This table covers 10 crystals of the CdI2 type. The columns give minimum optical phonon frequency, maximum zone-centre phonon frequency without LO shift and lattice parameter c, calculated with SevenNet-l3i5 in SevenNet.

```
crystal,min. optical phonon at Γ (cm⁻¹),"max. phonon at Γ, no LO shift (cm⁻¹)",c (Å)
Pt2Rh,52,176.05,6.915
PdPt2,72,176.88,6.869
MnFe2,114,243.97,2.416
Ni2Pd,84,279.42,6.232
Al2Si,75,282.54,6.760
Al2Re,97,377.39,2.599
LiAu2,42,422.03,7.108
Mn2Pd,-37,428.93,6.201
Nb2C,163,614.63,5.001
Ta2C,123,686.47,4.965
```

- A larger lattice parameter c mostly goes with a lower minimum optical phonon frequency.
- PdPt2 and Mn2Pd break the trend. The lattice parameter c is larger for PdPt2 (6.869 Å) than for Mn2Pd (6.201 Å). The minimum optical phonon frequency is higher for PdPt2 (72 cm⁻¹) than for Mn2Pd (-37 cm⁻¹).
- Nb2C and MnFe2 likewise do not follow the tendency. For Nb2C, the lattice parameter c is 5.001 Å. For MnFe2, it is 2.416 Å. The minimum optical phonon frequency is 163 cm⁻¹ for Nb2C and 114 cm⁻¹ for MnFe2. So Nb2C has the larger lattice parameter c, but its minimum optical phonon frequency is higher.
- Compare Ni2Pd and Mn2Pd. The lattice parameter c is 6.232 Å and 6.201 Å, nearly equal. The minimum optical phonon frequency is 84 cm⁻¹ and -37 cm⁻¹, clearly different.
- Nb2C has the highest minimum optical phonon frequency in the table, 163 cm⁻¹. The lowest minimum optical phonon frequency belongs to Mn2Pd, with -37 cm⁻¹.

Negative entries in the phonon table are imaginary frequencies. They mean the structure cannot remain stable in the form used here.